Formation energy and lattice parameter a of crystals of space group P-62m that contain nitrogen from calculation

For 8 crystals of space group P-62m that contain nitrogen, the formation energy and lattice parameter a given below were calculated with PBE using Quantum ESPRESSO.

```
crystal  formation energy (eV/atom)  a (Å)
Sc5GaN6                      -1.528  6.362
ZrNb2N3                      -1.316  5.270
TaN                          -1.182  5.226
Nb2RuN3                      -0.379  5.195
TaNb2N3                      -1.122  5.158
Nb2MoN3                      -0.812  5.128
Nb2VN3                       -1.087  5.063
W2MoN3                       -0.180  4.973
```

Crystals with a larger lattice parameter a mostly have a lower formation energy. The tendency does not hold for Nb2RuN3 and Nb2VN3. Although Nb2RuN3 has the larger lattice parameter a, 5.195 Å compared with 5.063 Å, its formation energy of -0.379 eV/atom is higher than the -1.087 eV/atom of Nb2VN3. The lattice parameter a ranges from 4.973 Å for W2MoN3 to 6.362 Å for Sc5GaN6.